For 6 point defects in crystals that contain cadmium we computed the defect formation energy and gap between filled and empty levels with PBEsol in VASP 6.6.1, and the results are collected in the table.

<table>
<tr><th>crystal</th><th>crystal structure</th><th>defect</th><th>defect formation energy (eV)</th><th>gap between filled and empty levels (eV)</th></tr>
<tr><td>CdCO3</td><td>R-3c</td><td>O vacancy, cell of 29 atoms</td><td>4.35</td><td>2.6</td></tr>
<tr><td>ZnCd2Te3</td><td>I-4m2</td><td>Zn-on-Cd antisite, cell of 30 atoms</td><td>-0.01</td><td>0.7</td></tr>
<tr><td>MgZn2CdO4</td><td>Pm</td><td>Cd-on-Mg antisite, cell of 32 atoms</td><td>3.34</td><td>0.5</td></tr>
<tr><td>HgCdSe2</td><td>P-4m2</td><td>F interstitial, cell of 33 atoms</td><td>-1.52</td><td>0.0</td></tr>
<tr><td>Cd2Sn2Sb3P</td><td>C2</td><td>P vacancy, cell of 31 atoms</td><td>1.29</td><td>0.0</td></tr>
<tr><td>MgCdF4</td><td>Cmmm</td><td>Mg vacancy, +1.5% biaxial strain in the (010) plane, cell of 23 atoms</td><td>12.09</td><td>0.0</td></tr>
</table>

Taken side by side, the gap between filled and empty levels and the defect formation energy of these crystals scatter without a clear pattern. In the defect formation energy column the two ends are the Mg vacancy in MgCdF4 and the F interstitial in HgCdSe2: the Mg vacancy in MgCdF4 has the highest defect formation energy with 12.09 eV, and the F interstitial in HgCdSe2 the lowest defect formation energy with -1.52 eV.